For 13 point defects in crystals that contain strontium we ran PET-OMat-S calculations in UPET. The table shows the resulting change in volume per atom, substitution energy and distance to the site's neighbours.

| crystal | crystal structure | defect | change in volume (%) | substitution energy (eV) | mean distance to neighbours (Å) |
|---|---|---|---|---|---|
| Sr5Mg | R32 | La-doped, cell of 24 atoms | -1.155 | 0.41 | 3.943 |
| Sr3SnO | Pm-3m | Bi-doped, cell of 35 atoms | 0.209 | -0.18 | 3.713 |
| Sr3SiO | Pnma | As-doped, cell of 40 atoms | 0.094 | -1.48 | 3.373 |
| Sr2Ca2BiSbO | I4mm | P-doped, cell of 35 atoms | -2.004 | -0.37 | 3.277 |
| SrLiSb | Pnma | Si-doped, cell of 24 atoms | -1.611 | 2.14 | 3.171 |
| BaSrNb2O6 | Fm-3m | K-doped, cell of 40 atoms | -0.296 | 0.85 | 2.967 |
| Sr2TiNbO6 | I4/m | Ba-doped, cell of 30 atoms | 1.277 | 0.28 | 2.876 |
| Sr3AlO4F | I4/mcm | La-doped, cell of 36 atoms | 2.124 | -0.22 | 2.825 |
| Ba2SrPt3Sb3 | R32 | Cd-doped, cell of 36 atoms | 0.071 | 1.10 | 2.783 |
| SrAuAs | Cmcm | Si-doped, +3% biaxial strain in the (10-10) plane, cell of 24 atoms | -0.508 | 0.82 | 2.463 |
| SrZn2P2 | P-3m1 | Cu-doped, cell of 30 atoms | -0.820 | 0.64 | 2.461 |
| Sr3CdF8 | Pm-3m | Ca-doped, cell of 48 atoms | 0.113 | -5.28 | 2.444 |
| SrSnB2O6 | R-3 | In-doped, cell of 40 atoms | 1.266 | 1.49 | 2.177 |

Sorting by substitution energy does not bring any clear order into change in volume per atom for this set. Among these crystals, Si-doped SrLiSb has the highest substitution energy (2.14 eV) and Ca-doped Sr3CdF8 the lowest (-5.28 eV).